Summary of calculated minimum direct gaps in crystals of space group R3m

For 11 crystals of space group R3m, the table gives the minimum direct gaps. These are calculated values, obtained with vdW-DF-cx in SIESTA 5.4.2. We took the structures as relaxed with PBEsol and did not relax them again. Unlike the other columns, the mean atomic mass is taken from the formula rather than calculated.

```
crystal     minimum direct gap (eV)  mean atomic mass (u)
InAlN2                          0.7                 42.45
CaSbCN                          0.7                 46.96
Y2Pd2BiSb                       0.7                120.23
Zn3Cd5Se7S                      0.8                 83.94
CdPbSeS                         1.0                107.66
Y2Ni2BiSb                       1.0                104.32
YSc3Al3N7                       1.3                 28.77
CaAsCN                          1.5                 35.25
CaPCN                           1.7                 24.27
GaAlN2                          2.7                 31.18
AlBN2                           3.7                 16.45
```

On the whole, a larger minimum direct gap goes with a lower mean atomic mass, but not in every case. One exception is CdPbSeS, with a minimum direct gap of 1.0 eV and a mean atomic mass of 107.66 u, compared with InAlN2, with a minimum direct gap of 0.7 eV and a mean atomic mass of 42.45 u. Its minimum direct gap is larger, but its mean atomic mass is higher. Comparing Y2Ni2BiSb with CaSbCN gives a further exception. The minimum direct gap is larger for Y2Ni2BiSb (1.0 eV against 0.7 eV), but the mean atomic mass of Y2Ni2BiSb is higher (104.32 u against 46.96 u). Along CaPCN 1.7 eV, CaAsCN 1.5 eV, CaSbCN 0.7 eV, where one element moves down its group and the rest stays the same, the minimum direct gap goes down at every step.